## Gold-doped crystals: substitution energy and distance to the site's neighbours

Calculated substitution energy and distance to the site's neighbours for 7 gold-doped crystals follow. Method: PET-OMat-S, program: UPET 0.3.1.

```
crystal,crystal structure,defect,substitution energy (eV),mean distance to neighbours (Å)
Ti,hcp,"Au-doped, cell of 36 atoms",-0.8,2.92
CdBr2,–,"Au-doped, sheet, cell of 36 atoms",2.6,2.86
PbSe,rock salt,"Au-doped, cell of 32 atoms",2.0,2.96
AgPt3,Cu3Au type,"Au-doped, cell of 32 atoms",0.1,2.83
Zn2CdTe3,P3m1,"Au-doped, cell of 24 atoms",1.1,2.75
SrCu2O3,Cmmm,"Au-doped, cell of 36 atoms",1.5,2.06
Sb,R-3m,"Au-doped, cell of 32 atoms",0.3,3.01
```

The highest substitution energy in the table belongs to Au-doped CdBr2 (2.6 eV), the lowest to Au-doped Ti (-0.8 eV). No clear link between distance to the site's neighbours and substitution energy appears in these data. Au-doped CdBr2 and Au-doped AgPt3 have nearly the same distance to the site's neighbours (2.86 Å, 2.83 Å) but clearly different substitution energy (2.6 eV, 0.1 eV). The defect energies are for neutral defects, with atoms exchanged with the pure elements.